The following 10 crystals of space group R-3 are listed with their elastic constants C44, as calculated with PBEsol in the program VASP 6.6.1. The mean atomic mass in the table is not a result of the calculations but follows directly from the chemical formula.

| crystal | mean atomic mass (u) | C44 (GPa) |
|---|---|---|
| LiBiBr6 | 86.92 | 1.3 |
| AlInSe3 | 75.74 | 18.4 |
| SnPbO3 | 74.78 | 17.9 |
| CdSnO3 | 55.82 | 31.4 |
| Ca2ScBiO6 | 43.01 | 68.8 |
| LiTaF6 | 37.73 | 3.0 |
| MgPdF6 | 30.59 | 49.2 |
| Mg6TeSeO12 | 27.22 | 79.6 |
| CaMgC2O6 | 18.44 | 41.1 |
| C | 12.01 | 478.9 |

Crystals with a higher elastic constant C44 tend to have a lower mean atomic mass. The trend does not hold everywhere. Compared with LiTaF6, AlInSe3 has a higher elastic constant C44 (18.4 GPa against 3.0 GPa), but its mean atomic mass is higher (75.74 u against 37.73 u). The elastic constant C44 ranges from 1.3 GPa for LiBiBr6 to 478.9 GPa for C.